### Mean nearest-neighbour distance, density, effective hole mass and minimum direct gap calculated for crystals that contain selenium

The table lists the mean nearest-neighbour distance, density, effective hole mass and minimum direct gap of 10 crystals that contain selenium, as calculated with PBEsol in Quantum ESPRESSO 7.5.

```
crystal      structure  mean nearest-neighbour distance (Å)  density (g/cm³)  hole mass (mₑ)  minimum direct gap (eV)
TiSeS       I2_12_12_1                                2.302              3.4            0.78                     1.43
CaSe         rock salt                                2.934              3.9            0.38                     2.84
Be4CdSe3S2       I-4m2                                2.212              4.2            0.71                     2.04
Mg2Sn2SeS3          Cm                                2.665              4.5            0.60                     0.99
Sc2SeO2         I4/mmm                                2.267              4.6            0.47                     2.02
AlGaSe3             Cm                                2.441              5.0            0.74                     0.94
Zn4CdSe3S2       I-4m2                                2.398              5.1            0.26                     1.18
Zn3CdHgSe5        Imm2                                2.487              6.1            0.12                     0.40
Zn3HgSe4            Pm                                2.461              6.2            0.13                     0.40
Pb5TeSe2S2        I4mm                                2.918              8.1            0.20                     0.34
```

Where the density is higher, the minimum direct gap is, as a rule, smaller. An exception is formed by Be4CdSe3S2 and TiSeS: the density of Be4CdSe3S2 (4.2 g/cm³) is higher than that of TiSeS (3.4 g/cm³), yet its minimum direct gap (2.04 eV) is larger than that of TiSeS (1.43 eV). The 3 crystals that contain zinc have a mean minimum direct gap of 0.66 eV, the others one of 1.51 eV.